The values in the following table, the lattice parameter a and formation energy of 7 crystals of space group Cmm2 that contain carbon, were obtained from PBE calculations in CP2K.

```
crystal     a (Å)  formation energy (eV/atom)
Ta2Si2Ge3C   8.56                       0.230
Mo3Ge2PbC2   6.04                       0.663
Si3Ge2PbC2   6.35                       0.465
Ti2Ta2CN     7.09                      -0.913
Ta3Ge2PbC2   6.41                       0.466
Hf3Ge2PbC2   6.81                       0.144
Si5Sn2C      7.68                       0.383
```

Crystals with a higher formation energy tend to have a smaller lattice parameter a. One exception is Ta2Si2Ge3C, which has a higher formation energy than Ti2Ta2CN (0.230 eV/atom against -0.913 eV/atom) but a larger lattice parameter a (8.56 Å against 7.09 Å).